Substitution energy, change in volume per atom and distance to the site's neighbours of scandium-doped crystals

Here you will find 20 scandium-doped crystals, each with its substitution energy, change in volume per atom and distance to the site's neighbours as calculated in the unnamed code at the PBEsol level.

```
crystal     crystal structure                                                              defect  substitution energy (eV)  change in volume (%)  mean distance to neighbours (Å)
ThSnI6                  P-31c                                          Sc-doped, cell of 32 atoms                      1.34                 -3.82                           2.8633
Ca3As2P                 P-62m                                          Sc-doped, cell of 36 atoms                     -0.12                 -1.56                           2.7844
Zr2AlRh4Pb               R-3m                                          Sc-doped, cell of 32 atoms                     -0.31                 -0.52                           2.7228
Zr5HfN6                   P-1                                          Sc-doped, cell of 24 atoms                     -0.52                 -0.47                           2.2624
ZrTa2C3                 P-3m1                                          Sc-doped, cell of 24 atoms                      0.05                 -0.47                           2.3016
Zr3CN                     R-3                                          Sc-doped, cell of 30 atoms                      0.32                 -0.17                           2.2878
ZrB2                   P6/mmm                                          Sc-doped, cell of 54 atoms                      0.19                 -0.17                           2.5152
InSb              zinc blende                                          Sc-doped, cell of 32 atoms                     -0.43                 -0.12                           2.8194
SrHfO3                   Pnma                                          Sc-doped, cell of 40 atoms                      2.86                 -0.06                           2.0910
Hf5GaSn3             P6_3/mcm                                          Sc-doped, cell of 36 atoms                     -0.15                  0.18                           2.9772
TiSiC2                    R3m  Sc-doped, −1% biaxial strain in the (0001) plane, cell of 64 atoms                      1.62                  0.42                           2.1359
TaW2Si6                  C2/m                                          Sc-doped, cell of 45 atoms                      0.67                  0.59                           2.6828
TiTaSi2Ge2                 C2                                          Sc-doped, cell of 36 atoms                     -0.35                  0.80                           2.8971
TaV2              cubic Laves                                          Sc-doped, cell of 24 atoms                      1.48                  1.01                           2.9982
Ti4Si3Ge                 Fmmm                                          Sc-doped, cell of 32 atoms                      0.17                  1.07                           2.8050
GaAs                 wurtzite                                          Sc-doped, cell of 48 atoms                     -0.55                  1.07                           2.5831
TiSi                     Cmmm                                          Sc-doped, cell of 32 atoms                      0.27                  1.08                           2.7836
MgGa2GeN4                 I-4                                          Sc-doped, cell of 40 atoms                     -1.75                  1.24                           2.0465
BaTiO3                   P4mm                                          Sc-doped, cell of 40 atoms                      1.35                  1.49                           2.0929
WSi2                   I4/mmm                                          Sc-doped, cell of 27 atoms                      0.54                  1.63                           2.6564
```

No clear link between the change in volume per atom and the distance to the site's neighbours shows up in these results. The largest distance to the site's neighbours belongs to Sc-doped TaV2, and the smallest to Sc-doped MgGa2GeN4. Averaged over the 3 crystals that contain nitrogen, the distance to the site's neighbours is 2.1989 Å. For the rest it is 2.6300 Å. The defects carry no charge, and the energies assume atoms are exchanged with the pure elements.